The maximum shift of a host atom and gap between filled and empty levels of selenium interstitials in crystals that contain selenium from calculation

Each row of the table is one of 15 selenium interstitials in crystals that contain selenium. The columns give the maximum shift of a host atom and gap between filled and empty levels. All entries were obtained with PBEsol in GPAW 26.7.0.

```
crystal      crystal structure                                                                      defect  max. shift of a host atom (Å)  gap between filled and empty levels (eV)
NaBiSe2                    R3m                                           Se interstitial, cell of 33 atoms                          0.123                                     0.236
CaSe                 rock salt                                           Se interstitial, cell of 33 atoms                          0.691                                     1.728
Ge3Sn3TeSe5               P3m1                                           Se interstitial, cell of 37 atoms                          0.755                                     0.000
ZnIn2Se4                   I-4                                           Se interstitial, cell of 36 atoms                          0.889                                     0.638
GaCuSeS             I2_12_12_1                                           Se interstitial, cell of 33 atoms                          0.963                                     0.518
Zn2TeSe                   P3m1   Se interstitial, +3% biaxial strain in the (0001) plane, cell of 37 atoms                          1.016                                     0.564
Zn2SeS                      Cm                                           Se interstitial, cell of 25 atoms                          1.024                                     1.015
Se                      P3_221                                           Se interstitial, cell of 28 atoms                          1.062                                     0.000
BeSe               zinc blende                                           Se interstitial, cell of 55 atoms                          1.153                                     1.741
GaCuSe2                  I-42d                                           Se interstitial, cell of 33 atoms                          1.188                                     0.196
Rb2Li2SeS               P2_1/m                                           Se interstitial, cell of 25 atoms                          1.200                                     2.560
Cd2TeSe                  P-4m2    Se interstitial, +2% biaxial strain in the (001) plane, cell of 33 atoms                          1.242                                     0.570
Al2Se3                      R3                                           Se interstitial, cell of 31 atoms                          1.795                                     0.598
Ge4Te2SeS                   Pm  Se interstitial, −1.5% biaxial strain in the (010) plane, cell of 33 atoms                          2.156                                     0.043
Na3AlGeSe                 Ima2                                           Se interstitial, cell of 25 atoms                          2.871                                     0.355
```

The maximum shift of a host atom is almost equal for the Se interstitial in GaCuSe2 and the Se interstitial in Rb2Li2SeS, at 1.188 Å and 1.200 Å. The gap between filled and empty levels is not. It is 0.196 eV for the Se interstitial in GaCuSe2 and 2.560 eV for the Se interstitial in Rb2Li2SeS. No clear tendency links the maximum shift of a host atom to the gap between filled and empty levels here. Split the table into the 3 crystals that contain germanium and the others. The mean gap between filled and empty levels is 0.133 eV in the first group. It is 0.864 eV in the second.